Entries: 8 crystals that contain nickel. For each, mean nearest-neighbour distance, longitudinal speed of sound and bulk modulus as calculated with MACE-MPA-0 (MACE 0.3.16).

| crystal | structure | mean nearest-neighbour distance (Å) | longitudinal speed of sound (km/s) | bulk modulus (GPa) |
|---|---|---|---|---|
| Ni3Sn2Sb2 | Cm | 2.618 | 4.28 | 95.7 |
| NiCu2Pt | I4/mmm | 2.612 | 4.45 | 167.5 |
| NiIrSi2 | Pmm2 | 2.367 | 5.19 | 179.0 |
| FeCo2Ni4Au | Pmm2 | 2.515 | 5.38 | 187.5 |
| FeCo2Ni4Ag | Pmm2 | 2.508 | 5.65 | 178.0 |
| Co3Ni3N2 | P312 | 1.863 | 5.79 | 190.3 |
| FeCo2Ni4Cu | Pmm2 | 2.491 | 6.02 | 191.9 |
| Co2Ni3Si10 | Immm | 2.322 | 7.50 | 186.6 |

Range of longitudinal speed of sound: from 4.28 km/s for Ni3Sn2Sb2 to 7.50 km/s for Co2Ni3Si10. Crystals with a higher bulk modulus mostly have a higher longitudinal speed of sound as well. Co3Ni3N2 vs Co2Ni3Si10: the bulk modulus of Co3Ni3N2 is higher (190.3 GPa vs 186.6 GPa), its longitudinal speed of sound lower (5.79 km/s vs 7.50 km/s). Contrary to the trend.